Densities for a set of crystals of space group Immm

Listed here are densities for 11 crystals of space group Immm. They were obtained from calculations with VASP 6.6.1 at the LDA level. Mean atomic masses follow from the formula of each crystal and are not results of the calculations.

\begin{tabular}{lrr}
\hline
crystal & mean atomic mass (u) & density (g/cm³) \\
\hline
Hf3GeO8 & 61.34 & 8.92 \\
Rb2PdTe2 & 106.51 & 5.41 \\
Sc2InN3 & 41.13 & 6.00 \\
Zr2HfO6 & 50.77 & 8.01 \\
HfTiGe2O8 & 41.63 & 6.78 \\
Sc3Al2N5 & 25.89 & 4.32 \\
CaMg4O5 & 21.73 & 3.64 \\
Ti2TaC3 & 52.12 & 8.55 \\
Ti2NbWO8 & 41.71 & 6.44 \\
ZrMo4N5 & 54.51 & 8.89 \\
Hf3SiO8 & 57.63 & 8.74 \\
\hline
\end{tabular}

Crystals with a higher density tend to have a higher mean atomic mass as well, though not in every case. A counterexample is Zr2HfO6 against Rb2PdTe2: its density is higher (8.01 g/cm³ against 5.41 g/cm³), but its mean atomic mass of 50.77 u is lower than the 106.51 u of Rb2PdTe2. The volume per atom of Rb2PdTe2 is 32.7 Å³, against 10.5 Å³ for Zr2HfO6. This outweighs the heavier atoms of Rb2PdTe2, so Rb2PdTe2 is the less dense of the two, density being mean atomic mass over volume per atom. Averaged over the 4 crystals that contain hafnium, the density is 8.11 g/cm³, against 6.18 g/cm³ for the remaining crystals. Hf3GeO8 has the highest density in this set (8.92 g/cm³). The lowest value is that of CaMg4O5 (3.64 g/cm³).